For 9 point defects in crystals that contain silicon, the density of states near the Fermi level and change in volume per atom were calculated with PBEsol using VASP, and the results are given below.

```
crystal     crystal structure                      defect  DOS within 0.4 eV of the Fermi level (states/eV per atom)  change in volume (%)
Si4GeC3                  Pmm2   N-doped, cell of 32 atoms                                                       0.10                 0.199
SiGe2Sn                  P3m1  Ga-doped, cell of 36 atoms                                                       0.11                 0.048
Li2Si                    R-3m  Zn-doped, cell of 24 atoms                                                       0.19                -2.089
CoPtSi4                P4/mmm  Fe-doped, cell of 24 atoms                                                       0.26                 0.072
ZrTi3Si8                   Cm  Hf-doped, cell of 24 atoms                                                       0.28                 1.788
CoNi2PtSi4                 Pm                    6.25% Ga                                                       0.30                 0.625
ZrHf2TiSi8               C222                    6.25% Al                                                       0.39                 1.041
Ti3PdSi4                   Pm                    12.5% Bi                                                       0.52                 7.282
Co3NiSi4               P4/mmm                    8.33% Fe                                                       0.66                 0.291
```

At the upper end of the range of change in volume per atom lies Ti3PdSi4 with 12.5% Bi with 7.282 %. At the lower end lies Zn-doped Li2Si with -2.089 %. In general, a larger change in volume per atom goes with a higher density of states near the Fermi level in this table, although the relation does not hold for every pair. Against this tendency, the density of states near the Fermi level of Hf-doped ZrTi3Si8 (0.28 states/eV per atom) is lower than that of Co3NiSi4 with 8.33% Fe (0.66 states/eV per atom), even though the change in volume per atom of Hf-doped ZrTi3Si8 (1.788 %) is larger than that of Co3NiSi4 with 8.33% Fe (0.291 %). Likewise, a larger change in volume per atom is obtained for N-doped Si4GeC3 than for Zn-doped Li2Si (0.199 % against -2.089 %), while the density of states near the Fermi level of N-doped Si4GeC3, at 0.10 states/eV per atom, is lower than the 0.19 states/eV per atom computed for Zn-doped Li2Si. Of the crystals listed, 3 contain titanium. Their mean change in volume per atom is 3.370 %, against -0.142 % for the remaining entries.